Results for films that contain germanium, electron affinity, surface energy relative to the bulk and H2, minimum direct gap and ionisation energy

For 11 films that contain germanium, the electron affinity, surface energy relative to the bulk and H2, minimum direct gap and ionisation energy were computed with PBEsol in VASP. The table shows them.

```json
[
  {"crystal": "Si5Ge(010)", "crystal structure": "Imm2", "film": "17.4 Å, H-capped", "electron affinity (eV)": 3.804, "surface energy against bulk and H2 (J/m²)": 0.2, "minimum direct gap (eV)": 0.71, "ionisation energy (eV)": 4.510},
  {"crystal": "Si4GeSn(010)", "crystal structure": "Imm2", "film": "12.0 Å, H-capped", "electron affinity (eV)": 3.745, "surface energy against bulk and H2 (J/m²)": 0.2, "minimum direct gap (eV)": 0.38, "ionisation energy (eV)": 4.125},
  {"crystal": "SiGe(11-20)", "crystal structure": "R-3m", "film": "3.9 Å, H-capped", "electron affinity (eV)": 2.929, "surface energy against bulk and H2 (J/m²)": 0.2, "minimum direct gap (eV)": 2.05, "ionisation energy (eV)": 4.977},
  {"crystal": "Si3Ge(010)", "crystal structure": "Imm2", "film": "19.2 Å, H-capped", "electron affinity (eV)": 3.913, "surface energy against bulk and H2 (J/m²)": 0.2, "minimum direct gap (eV)": 0.45, "ionisation energy (eV)": 4.330},
  {"crystal": "SiGeSn(11-20)", "crystal structure": "P3m1", "film": "4.2 Å, H-capped", "electron affinity (eV)": 3.133, "surface energy against bulk and H2 (J/m²)": 0.3, "minimum direct gap (eV)": 1.93, "ionisation energy (eV)": 4.946},
  {"crystal": "Si3GeSn2(100)", "crystal structure": "I-4m2", "film": "8.3 Å, H-capped", "electron affinity (eV)": 3.660, "surface energy against bulk and H2 (J/m²)": 0.3, "minimum direct gap (eV)": 0.81, "ionisation energy (eV)": 4.468},
  {"crystal": "SiGe3(10-10)", "crystal structure": "P6_3mc", "film": "10.3 Å, H-capped", "electron affinity (eV)": 3.680, "surface energy against bulk and H2 (J/m²)": 0.3, "minimum direct gap (eV)": 0.73, "ionisation energy (eV)": 4.383},
  {"crystal": "SiGe4Sn(100)", "crystal structure": "Imm2", "film": "6.1 Å, H-capped", "electron affinity (eV)": 3.563, "surface energy against bulk and H2 (J/m²)": 0.3, "minimum direct gap (eV)": 1.11, "ionisation energy (eV)": 4.567},
  {"crystal": "SiGe3Sn2(100)", "crystal structure": "Imm2", "film": "4.2 Å, H-capped", "electron affinity (eV)": 3.695, "surface energy against bulk and H2 (J/m²)": 0.3, "minimum direct gap (eV)": 1.08, "ionisation energy (eV)": 4.779},
  {"crystal": "GeSn(10-10)", "crystal structure": "wurtzite", "film": "11.2 Å, H-capped", "electron affinity (eV)": 3.940, "surface energy against bulk and H2 (J/m²)": 0.4, "minimum direct gap (eV)": 0.42, "ionisation energy (eV)": 4.356},
  {"crystal": "Ge3Sn(001)", "crystal structure": "C2/m", "film": "7.2 Å, H-capped", "electron affinity (eV)": 3.864, "surface energy against bulk and H2 (J/m²)": 0.6, "minimum direct gap (eV)": 1.00, "ionisation energy (eV)": 4.840}
]
```

Crystals with a higher ionisation energy mostly have a larger minimum direct gap as well, though not without exceptions. Not every pair follows the tendency. Ge3Sn(001) has a higher ionisation energy than SiGe4Sn(100) (4.840 eV against 4.567 eV), yet its minimum direct gap of 1.00 eV is smaller than the 1.11 eV of SiGe4Sn(100). The ionisation energy is highest for SiGe(11-20) (4.977 eV) and lowest for Si4GeSn(010) (4.125 eV).